The table below lists the volume per atom and band gap of 7 crystals of space group I4/mmm that contain beryllium, calculated with r2SCAN in GPAW 26.7.0. The column for the mean atomic mass requires no calculation, as it is given by the formula of each crystal.

| crystal | mean atomic mass (u) | volume per atom (Å³) | band gap (eV) |
|---|---|---|---|
| TiBe12 | 12.0 | 8.64 | 0.000 |
| TaBe12 | 22.2 | 8.70 | 0.000 |
| BeCu2S2 | 40.0 | 14.56 | 0.000 |
| BaBe2P2 | 43.5 | 18.28 | 0.429 |
| BaBe2As2 | 61.0 | 20.00 | 0.352 |
| Ba2BeN2 | 62.3 | 20.72 | 1.083 |
| BaBe2Sb2 | 79.8 | 24.56 | 0.000 |

Ranking the crystals by their mean atomic mass gives precisely the same sequence as ranking them by their volume per atom. The 4 crystals that contain barium have a mean volume per atom of 20.89 Å³, while the remaining ones average 10.63 Å³.